Results for point defects in crystals that contain iridium: defect formation energy and maximum shift of a host atom

The values in this table were calculated, not taken from elsewhere: defect formation energy and maximum shift of a host atom for 11 point defects in crystals that contain iridium, from PET-OMat-S runs in UPET 0.3.1.

```
crystal,crystal structure,defect,defect formation energy (eV),max. shift of a host atom (Å)
TiIr2RuO8,Pmmm,"Ru-on-Ir antisite (site 2 of 2), cell of 24 atoms",-0.82,0.01
Cu7Ir,P4/mmm,"Cu vacancy (site 3 of 4), cell of 31 atoms",1.31,0.04
Al2CoIr,P4/mmm,"Ir-on-Co antisite, cell of 32 atoms",-0.63,0.05
AlIr,CsCl type,"Al-on-Ir antisite, cell of 32 atoms",0.35,0.05
CuIr,P4/mmm,"Ir vacancy, cell of 31 atoms",0.83,0.07
Hf4Ti3IrSi8,Pm,"Hf-on-Ti antisite (site 1 of 3), cell of 32 atoms",-0.04,0.07
Ir,fcc,"C interstitial, cell of 28 atoms",2.26,0.11
NiPtIr2Si4,Pm,"Si vacancy (site 4 of 4), cell of 31 atoms",2.79,0.12
Al2PtIr,P4/mmm,"Al-on-Pt antisite, cell of 32 atoms",1.67,0.13
ScIr2,cubic Laves,"Ir-on-Sc antisite, cell of 24 atoms",1.30,0.19
La2Ir2I,P6_3/mmc,"La-on-Ir antisite, cell of 30 atoms",2.23,0.62
```

The La-on-Ir antisite in La2Ir2I had the largest maximum shift of a host atom in the table (0.62 Å), and the Ru-on-Ir antisite in TiIr2RuO8 had the smallest maximum shift of a host atom (0.01 Å). Crystals with a larger maximum shift of a host atom mostly had a higher defect formation energy as well. This did not hold for the Hf-on-Ti antisite in Hf4Ti3IrSi8 compared with the Cu vacancy in Cu7Ir. With a larger maximum shift of a host atom of 0.07 Å against 0.04 Å, the Hf-on-Ti antisite in Hf4Ti3IrSi8 still had a lower defect formation energy, -0.04 eV against 1.31 eV. All defects were treated as neutral, with energies referenced to exchanging atoms with the pure elements.